The table below lists the minimum direct gap and effective electron mass of 10 crystals of space group Pm. I calculated all values with r2SCAN+rVV10 in VASP 6.6.1.

```
crystal	minimum direct gap (eV)	electron mass (mₑ)
ZnGeSn2O4	2.1	0.55
CdSn5S6	0.9	0.37
GeSn3Se4	1.2	0.28
Ge4TeSe3	1.0	0.27
Ge8Te3Se4S	0.8	0.26
Sn4Te2SeS	0.5	0.23
Pb4Bi4Te5Se5	0.9	0.22
Ge2Sn2Te3Se	0.7	0.20
Ge2BiSb3Te8	0.3	0.18
Ga2In2AsP3	0.7	0.09
```

The effective electron mass ranges from 0.09 mₑ for Ga2In2AsP3 up to 0.55 mₑ for ZnGeSn2O4. In most cases, the crystal with the larger effective electron mass also has the larger minimum direct gap.

The tendency does not hold for CdSn5S6 and Ge4TeSe3: although the effective electron mass of CdSn5S6 (0.37 mₑ) is larger than that of Ge4TeSe3 (0.27 mₑ), the minimum direct gap of CdSn5S6 (0.9 eV) is smaller than that of Ge4TeSe3 (1.0 eV). Averaged over the 5 crystals that contain tin, the effective electron mass is 0.33 mₑ. The remaining crystals average 0.20 mₑ.